The table holds calculated outward shift of the neighbours and maximum shift of a host atom of 8 strontium vacancies. Method: PBEsol. Program: VASP.

```
crystal     crystal structure                                       defect  mean outward shift of neighbours (Å)  max. shift of a host atom (Å)
Sr2TiTaO6              P4/mmm                 Sr vacancy, cell of 29 atoms                                   0.1                          0.107
SrAg2                    Imma                 Sr vacancy, cell of 23 atoms                                   0.0                          0.121
SrYPb6                  Fm-3m                 Sr vacancy, cell of 31 atoms                                  -0.1                          0.126
Sr2GaSbO6              P4/mbm                 Sr vacancy, cell of 39 atoms                                   0.1                          0.151
SrO                 rock salt                 Sr vacancy, cell of 31 atoms                                   0.2                          0.192
Sr11Al4In3              Fm-3m  Sr vacancy (14-fold site), cell of 35 atoms                                   0.0                          0.207
Sr2TiSnO6                I4/m                 Sr vacancy, cell of 29 atoms                                   0.1                          0.324
NaSrAs                  P-62m                 Sr vacancy, cell of 26 atoms                                   0.0                          0.531
```

The Sr vacancy in NaSrAs has the largest maximum shift of a host atom in the table, 0.531 Å. The smallest maximum shift of a host atom belongs to the Sr vacancy in Sr2TiTaO6, with 0.107 Å. The outward shift of the neighbours and the maximum shift of a host atom show no clear relation in this table.